This table brings together 11 crystals that contain calcium and reports their densities of states near the Fermi level, which we compute with PBE in VASP. The structures we use had previously been relaxed with a different method, PBEsol. We derive the mean atomic mass from the formula rather than from the calculations.

```json
[
  {"crystal": "CaSi (Cmcm)", "mean atomic mass (u)": 34.08, "DOS within 0.2 eV of the Fermi level (states/eV per atom)": 0.45},
  {"crystal": "CaZn2SbN (Pmmm)", "mean atomic mass (u)": 61.32, "DOS within 0.2 eV of the Fermi level (states/eV per atom)": 0.28},
  {"crystal": "Ca2GaSn (Amm2)", "mean atomic mass (u)": 67.15, "DOS within 0.2 eV of the Fermi level (states/eV per atom)": 0.32},
  {"crystal": "CaTiAsI (Pmm2)", "mean atomic mass (u)": 72.44, "DOS within 0.2 eV of the Fermi level (states/eV per atom)": 0.46},
  {"crystal": "CaLiSi (P4/nmm)", "mean atomic mass (u)": 25.03, "DOS within 0.2 eV of the Fermi level (states/eV per atom)": 0.49},
  {"crystal": "CaLaPd4Ge4 (C2/m)", "mean atomic mass (u)": 89.52, "DOS within 0.2 eV of the Fermi level (states/eV per atom)": 0.55},
  {"crystal": "Ca2Ge (P6_3/mmc)", "mean atomic mass (u)": 50.93, "DOS within 0.2 eV of the Fermi level (states/eV per atom)": 0.08},
  {"crystal": "CaNiGeH (P4/nmm)", "mean atomic mass (u)": 43.10, "DOS within 0.2 eV of the Fermi level (states/eV per atom)": 0.36},
  {"crystal": "Ca2TiRuO6 (P4/mmm)", "mean atomic mass (u)": 32.51, "DOS within 0.2 eV of the Fermi level (states/eV per atom)": 0.35},
  {"crystal": "SrCaScTcO6 (F-43m)", "mean atomic mass (u)": 36.56, "DOS within 0.2 eV of the Fermi level (states/eV per atom)": 0.50},
  {"crystal": "BaCaRuO4 (I4mm)", "mean atomic mass (u)": 48.92, "DOS within 0.2 eV of the Fermi level (states/eV per atom)": 0.52}
]
```

The density of states near the Fermi level ranges from 0.08 states/eV per atom for Ca2Ge to 0.55 states/eV per atom for CaLaPd4Ge4. In this set, the mean atomic mass does not follow the density of states near the Fermi level in any recognizable way.